The table below lists the minimum direct gap, effective hole mass and mean nearest-neighbour distance of 8 crystals that contain gallium, all calculated with revPBE in SIESTA.

```
crystal	structure	minimum direct gap (eV)	hole mass (mₑ)	mean nearest-neighbour distance (Å)
AlGaIn4N6	Cm	0.3	0.151	2.069
Ga2InAsP2	Imm2	0.4	0.090	2.484
Ga2InP3	R3	0.8	0.181	2.446
Ga4TeSe2S	Cm	0.8	0.400	2.600
TaGaC2	P6_3mc	1.1	3.528	2.040
Al2Ga2SnO8	C2/m	2.3	2.870	1.910
ScAlGa2N4	P-42m	2.7	1.681	1.970
ScGa3O6	R3	3.0	2.232	1.987
```

Of all entries, AlGaIn4N6 has the smallest minimum direct gap and ScGa3O6 the largest, at 0.3 eV and 3.0 eV respectively. On the whole, effective hole mass and minimum direct gap rise together here: a larger effective hole mass usually comes with a larger minimum direct gap.

An example that goes the other way: the effective hole mass of TaGaC2 (3.528 mₑ) is larger than that of ScAlGa2N4 (1.681 mₑ), and still TaGaC2 has a smaller minimum direct gap, 1.1 eV compared with 2.7 eV. Grouping the rows helps here: the crystals that contain indium, 3 in all, have a mean minimum direct gap of 0.5 eV, and the others have a mean of 2.0 eV.